# Calculated volume per atom, elastic constant C44 and minimum optical phonon frequency for crystals of space group R3m

Below are 8 crystals of space group R3m. For each, the table gives volume per atom, elastic constant C44 and minimum optical phonon frequency as calculated with PET-OMat-S in UPET 0.3.1.

\begin{tabular}{lrrr}
\hline
crystal & volume per atom (Å³) & C44 (GPa) & min. optical phonon at Γ (cm⁻¹) \\
\hline
InCu2BiSb2 & 24.2 & 10.57 & 34 \\
MgBe3SeS3 & 17.1 & 26.50 & 59 \\
Li4In2CoAg & 16.3 & 17.91 & 60 \\
Ni4AgPdSn2 & 14.7 & 10.66 & 29 \\
Ti4Co7Si3Ge3 & 12.8 & 100.36 & 84 \\
AlB4P4N & 11.7 & 113.76 & 126 \\
Sc3AlInN5 & 11.2 & 98.16 & 95 \\
Hf2Ti2NbN5 & 10.7 & 173.93 & 93 \\
\hline
\end{tabular}

A larger volume per atom mostly goes with a lower elastic constant C44 in this table. Compare MgBe3SeS3 with Ni4AgPdSn2. MgBe3SeS3 has the larger volume per atom (17.1 Å³ against 14.7 Å³), but its elastic constant C44 is higher (26.50 GPa against 10.66 GPa). Elastic constant C44 ranges from 10.57 GPa for InCu2BiSb2 to 173.93 GPa for Hf2Ti2NbN5.